The following table gathers calculated values of the effective electron mass, density and mean nearest-neighbour distance for 12 crystals of space group R-3m that contain oxygen. All of them come from r2SCAN calculations carried out in VASP.

| crystal | electron mass (mₑ) | density (g/cm³) | mean nearest-neighbour distance (Å) |
|---|---|---|---|
| Ca2HgB2O6 | 0.4 | 4.9 | 1.666 |
| GeSnO4 | 0.3 | 2.9 | 1.768 |
| InCuO2 | 0.5 | 6.3 | 1.924 |
| Mg2Al3GaO8 | 0.4 | 4.0 | 1.927 |
| Mg2AlGa3O8 | 0.3 | 4.8 | 1.949 |
| Sr3Ta2O8 | 0.4 | 6.1 | 1.993 |
| MgNiO2 | 1.4 | 5.2 | 2.086 |
| RbKSn2O3 | 0.3 | 4.3 | 2.324 |
| LiBiO2 | 0.4 | 7.7 | 2.364 |
| NaBiO2 | 0.4 | 7.3 | 2.442 |
| KBiO2 | 0.4 | 6.7 | 2.520 |
| RbBiO2 | 0.4 | 7.3 | 2.557 |

Of the crystals in the table, LiBiO2 has the highest density, at 7.7 g/cm³, and GeSnO4 the lowest, at 2.9 g/cm³. On the whole, the density is higher in crystals whose mean nearest-neighbour distance is larger, although not in every case. The tendency breaks down for RbKSn2O3 and InCuO2: RbKSn2O3 has the larger mean nearest-neighbour distance of the two (2.324 Å against 1.924 Å), yet its density (4.3 g/cm³) is lower than that of InCuO2 (6.3 g/cm³).